The effective hole mass and birefringence of crystals that contain oxygen

The table lists the calculated effective hole mass and birefringence of 8 crystals that contain oxygen, obtained at the r2SCAN level with the unnamed code.

```
crystal    structure  hole mass (mₑ)  birefringence, extraordinary less ordinary index
NaLiTa2O6         R3             2.5                                           -0.3217
HfTiPb2O6       I4mm             0.5                                           -0.0510
Y2O3           P-3m1             0.9                                           -0.0498
PbSb2O6        P-31m             0.7                                           -0.0465
ZrO2        fluorite             0.7                                            0.0000
MgO        rock salt             0.9                                            0.0000
BaSr5O6        P-62m             0.9                                            0.0338
MgTaNbO6     P-42_1m             2.0                                            0.0984
```

At one end of the range was MgTaNbO6, with a birefringence of 0.0984. At the other was NaLiTa2O6, with -0.3217. In this table, the birefringence and the effective hole mass showed no clear relation to each other.